The values below are calculated with MACE-MPA-0 in MACE and cover the maximum zone-centre phonon frequency without LO shift and volume per atom of 17 crystals that contain lanthanum.

| crystal | max. phonon at Γ, no LO shift (cm⁻¹) | volume per atom (Å³) |
|---|---|---|
| LaAl2BO6 (R32) | 890.3 | 10.32 |
| NaLaGe2O6 (I-42m) | 724.4 | 11.06 |
| LaYGa2O6 (Fm-3m) | 790.0 | 11.67 |
| SrLaNb2O6 (I-42m) | 593.0 | 13.39 |
| NaLaSn2O6 (Pmm2) | 724.8 | 13.62 |
| La2SiPbO6 (I4/m) | 686.6 | 13.74 |
| La4Zr3O12 (R-3) | 695.7 | 14.11 |
| NaLaNi2O4 (Amm2) | 561.0 | 14.13 |
| BaLaBiH8 (C2) | 1187.1 | 14.41 |
| LaY2ScO6 (R3) | 587.2 | 14.62 |
| LaAlBi2O6 (R3) | 599.0 | 14.78 |
| LaLuO3 (P6_3/mmc) | 576.4 | 16.20 |
| La2MoN2O2 (P-6m2) | 490.4 | 16.27 |
| CaLaBi2O6 (Fm-3m) | 670.8 | 16.90 |
| CaLa2HfZn4 (R-3m) | 152.5 | 23.70 |
| LaSbSe2O (P4/nmm) | 439.9 | 24.27 |
| La2CuSi (P4/mmm) | 197.9 | 24.94 |

- The highest maximum zone-centre phonon frequency without LO shift belongs to BaLaBiH8, with 1187.1 cm⁻¹. At the other end, the maximum zone-centre phonon frequency without LO shift of CaLa2HfZn4 is lowest, with 152.5 cm⁻¹.
- The maximum zone-centre phonon frequency without LO shift and the volume per atom run in opposite directions, with a higher maximum zone-centre phonon frequency without LO shift generally going with a smaller volume per atom.
- BaLaBiH8 departs from this trend: its maximum zone-centre phonon frequency without LO shift is higher than that of SrLaNb2O6 (1187.1 cm⁻¹ against 593.0 cm⁻¹), yet its volume per atom is larger (14.41 Å³ against 13.39 Å³).
- Separating the 3 crystals that contain bismuth from the rest gives mean values of maximum zone-centre phonon frequency without LO shift of 819.0 cm⁻¹ and 579.3 cm⁻¹, respectively.